The following table gives calculated values for 12 crystals of three elements. The effective electron mass, mean nearest-neighbour distance and minimum direct gap were computed with SCAN, and all runs were performed with VASP 6.6.1.

| crystal | structure | electron mass (mₑ) | mean nearest-neighbour distance (Å) | minimum direct gap (eV) |
|---|---|---|---|---|
| ScBO3 | R-3c | 1.453 | 1.527 | 4.852 |
| InBN2 | R3m | 0.185 | 1.701 | 1.133 |
| MgZn3O4 | Pmm2 | 0.240 | 1.964 | 1.653 |
| CsPbCl3 | cubic perovskite | 0.271 | 3.050 | 2.303 |
| LuNbO4 | P2_1 | 1.973 | 2.009 | 3.297 |
| InAgO2 | R-3m | 0.317 | 2.099 | 1.475 |
| CaHfO3 | P4mm | 0.541 | 2.082 | 4.751 |
| ZrGeO4 | Cmmm | 0.390 | 1.941 | 1.887 |
| Ca4Te3S | Pm-3m | 0.365 | 3.115 | 2.094 |
| CsGeCl3 | cubic perovskite | 0.166 | 2.844 | 0.957 |
| LaAlO3 | R-3c | 0.721 | 2.021 | 4.529 |
| Al2InAs3 | I-4m2 | 0.092 | 2.489 | 1.462 |

The minimum direct gap ranges from 0.957 eV for CsGeCl3 to 4.852 eV for ScBO3. A larger minimum direct gap is, for the most part, accompanied by a larger effective electron mass. CsPbCl3 and ZrGeO4 form an exception: the larger minimum direct gap belongs to CsPbCl3 (2.303 eV, compared with 1.887 eV), whereas its effective electron mass (0.271 mₑ) is smaller than that of ZrGeO4 (0.390 mₑ). Taking separately the 7 crystals that contain oxygen, one obtains a mean minimum direct gap of 3.206 eV. The other crystals give a mean of 1.590 eV.